**Calculated volume per atom and band gap of crystals of space group Pmn2_1 that contain sulfur**

Shown below are 13 crystals of space group Pmn2_1 that contain sulfur with their volume per atom and band gap. All values were calculated with PBEsol using Quantum ESPRESSO.

```
crystal      volume per atom (Å³)  band gap (eV)
Li2CdGeS4                    20.8          2.296
Li2CdSnS4                    22.3          1.933
Mg2TeS                       27.3          1.722
Al2SeS                       24.2          1.679
Ba2CdHgS4                    26.4          1.377
CdPbS2                       23.6          1.026
FeSeS                        14.4          0.559
OsSnS                        17.9          0.471
FeTeS                        16.7          0.278
TaNb2SbC2S2                  14.3          0.000
CoSbS                        16.5          0.000
Cu3AsS4                      17.7          0.000
CrCS                         10.7          0.000
```

The largest volume per atom in the table belongs to Mg2TeS (27.3 Å³), the smallest to CrCS (10.7 Å³). On the whole, the volume per atom and the band gap rise together: where the volume per atom is larger, the band gap is mostly larger too. The trend does not hold everywhere. Compared with Li2CdGeS4, Ba2CdHgS4 has a larger volume per atom (26.4 Å³ against 20.8 Å³), but its band gap is smaller (1.377 eV against 2.296 eV). Cu3AsS4 is another exception: it has the larger volume per atom (17.7 Å³ against 14.4 Å³ for FeSeS), yet its band gap is smaller, at 0.000 eV compared with 0.559 eV. Taking the 4 crystals that contain cadmium as a group, their mean volume per atom is 23.3 Å³. The remaining crystals average 17.7 Å³. Some of the crystals considered here exist only on paper, and calculations like these do not show whether all of them can be made.